**Results for crystals of space group P-3m1: net spin moment per atom, degree of spin polarisation near the Fermi level and density of states near the Fermi level**

For 6 crystals of space group P-3m1 I calculated the net spin moment per atom, degree of spin polarisation near the Fermi level and density of states near the Fermi level with LDA, using CP2K, and the following table sets out the results. The geometries used here come from an earlier relaxation with PBE, which is a different method.

| crystal | net moment per atom (μB) | degree of spin polarisation (%) | DOS within 0.2 eV of the Fermi level (states/eV per atom) |
|---|---|---|---|
| Fe5Co | 2.3 | 42.20 | 1.35 |
| Fe2Ni | 2.0 | 75.01 | 1.26 |
| VMnBi2 | 1.4 | 52.13 | 0.97 |
| MnCrTe2 | 1.9 | 12.01 | 0.61 |
| Ti2CrN3 | 0.4 | 18.56 | 0.51 |
| CrGeTe2 | 1.0 | 87.58 | 0.36 |

At one end of the range in degree of spin polarisation near the Fermi level stands CrGeTe2 with 87.58 %, at the other MnCrTe2 with 12.01 %. Here degree of spin polarisation near the Fermi level and density of states near the Fermi level do not follow each other in any obvious way.